# Table of band gap, ionisation energy and electron affinity for films that contain nitrogen

Below are the calculated band gap, ionisation energy and electron affinity of 6 films that contain nitrogen. All values come from LAK calculations in VASP. All calculations start from structures relaxed with LDA.

| crystal | crystal structure | film | band gap (eV) | ionisation energy (eV) | electron affinity (eV) |
|---|---|---|---|---|---|
| NaCNO(11-20) | R3m | 3.5 Å | 5.430 | 6.9 | 1.47 |
| Sc2AlN3(001) | Cmcm | 4.3 Å | 1.719 | 3.6 | 1.89 |
| LuYN2(110) | P4/mmm | 7.1 Å | 0.891 | 3.4 | 2.46 |
| Al4As3N(10-10) | – | 14 Å, N at the surface | 1.710 | 4.9 | 3.21 |
| Si3N4(0001) | P6_3/m | 7.2 Å | 2.482 | 5.9 | 3.46 |
| TaNO(001) | P2_1/c | 10.1 Å | 2.262 | 7.2 | 4.92 |

Of the crystals listed, TaNO(001) has the highest ionisation energy (7.2 eV) and LuYN2(110) the lowest (3.4 eV). The ionisation energy and the band gap tend to rise together: a higher ionisation energy usually comes with a larger band gap. Al4As3N(10-10) does not follow this tendency: its ionisation energy is higher than that of Sc2AlN3(001) (4.9 eV compared with 3.6 eV), yet its band gap is smaller (1.710 eV compared with 1.719 eV).